Below are mean nearest-neighbour distance, electron affinity and minimum direct gap for 7 sheets that contain aluminium, as obtained from calculations with PBE+D3(BJ) in Quantum ESPRESSO.

```
crystal                 form  mean nearest-neighbour distance (Å)  electron affinity (eV)  minimum direct gap (eV)
AlB3P2N2        single layer                                1.615                   3.642                    2.341
AlAgCl4             3 layers                                2.389                   3.502                    3.137
AlClO           single layer                                2.018                   2.016                    6.092
Al2SeS          single layer                                2.385                   4.005                    2.719
AlCl3           single layer                                2.333                   2.358                    5.543
Al2PCl              2 layers                                2.252                   5.406                    1.804
Al2Cu2Bi2S3Cl8  single layer                                2.234                   4.818                    1.354
```

Sorting the entries by minimum direct gap does not produce any clear trend in mean nearest-neighbour distance. The largest mean nearest-neighbour distance in the table belongs to AlAgCl4 (2.389 Å), the smallest to AlB3P2N2 (1.615 Å).